## Computed elastic constant C11, elastic constant C44 and density for crystals of space group Pm-3m

Calculated values of elastic constant C11, elastic constant C44 and density for 9 crystals of space group Pm-3m are collected in the table. All calculations used r2SCAN and were run in VASP.

```
crystal  C11 (GPa)  C44 (GPa)  density (g/cm³)
TlMo3N      467.65        101            11.49
Sc3InN4     370.46        159             5.38
ScIn3N4     301.48        137             7.45
Sc3TlC      229.23         86             6.22
LaY3Se4     201.12         14             5.97
Sc3AlGe     178.24         27             3.10
Ti3SnC      174.24         29             6.00
Ca3SnO      121.96         55             3.76
Na3AgO       73.30         24             3.33
```

Crystals with a higher elastic constant C11 tend to have a higher elastic constant C44 as well. Compared with Ca3SnO, LaY3Se4 has a higher elastic constant C11 (201.12 GPa against 121.96 GPa) but a lower elastic constant C44 (14 GPa against 55 GPa), contrary to the trend.

The elastic constant C11 ranges from 73.30 GPa for Na3AgO to 467.65 GPa for TlMo3N. The 3 crystals that contain nitrogen have a mean elastic constant C11 of 379.86 GPa, the others one of 163.01 GPa.